**Density and mean nearest-neighbour distance calculated for crystals that contain scandium**

We report here the density and mean nearest-neighbour distance of 10 crystals that contain scandium, as calculated at the PET-OMAD-S level in UPET 0.3.1. The column for mean atomic mass requires no calculation, since it is fixed by the formula of each crystal.

| crystal | structure | mean atomic mass (u) | density (g/cm³) | mean nearest-neighbour distance (Å) |
|---|---|---|---|---|
| ScAuSi | P-62m | 90.0 | 8.8 | 2.608 |
| ScGaAg2 | Heusler | 82.6 | 8.0 | 2.812 |
| ScInCu2W4O16 | C2 | 53.3 | 7.8 | 1.894 |
| ScAgSn | P-62m | 90.5 | 7.3 | 2.814 |
| ScNi6AsP3 | P-6m2 | 51.4 | 7.1 | 2.295 |
| ScTaO4 | Cmmm | 48.3 | 6.8 | 1.995 |
| ScTe | P6_3/mmc | 86.3 | 5.9 | 2.873 |
| ScVAlAs | Pmn2_1 | 49.5 | 5.1 | 2.558 |
| Sc5Al2P7 | C2/m | 35.4 | 3.3 | 2.554 |
| Sc2C | P-3m1 | 34.0 | 3.2 | 2.257 |

The largest mean nearest-neighbour distance in the table is that of ScTe (2.873 Å), and the smallest is that of ScInCu2W4O16 (1.894 Å). In general, the mean nearest-neighbour distance tends to be larger where the mean atomic mass is higher. The comparison of ScInCu2W4O16 with Sc5Al2P7 runs counter to this trend. Although ScInCu2W4O16 has the higher mean atomic mass of the two (53.3 u against 35.4 u), its mean nearest-neighbour distance is smaller (1.894 Å against 2.554 Å).